The table lists the minimum direct gaps of 6 crystals that contain selenium, calculated with DD-r2SCANH in the unnamed code. The geometries used here come from an earlier relaxation with HSE06. The mean atomic mass column is derived from the formula, not from the calculations.

```
crystal     structure  mean atomic mass (u)  minimum direct gap (eV)
LiAgB2Se4         I-4                 56.54                     3.26
Mg2AlCuSe4      I-42m                 56.88                     3.26
InAgGeSe4         I-4                 87.31                     2.14
WMoSe6           P4/n                 94.20                     1.35
Zn2HgSe3           P1                 94.71                     1.35
Ba2HfSe2S2     I4/mmm                 96.46                     1.80
```

Most crystals with a higher mean atomic mass show a smaller minimum direct gap. The tendency does not hold for Ba2HfSe2S2 and WMoSe6. Although Ba2HfSe2S2 has a higher mean atomic mass, 96.46 u against 94.20 u, its minimum direct gap of 1.80 eV is larger than the 1.35 eV of WMoSe6.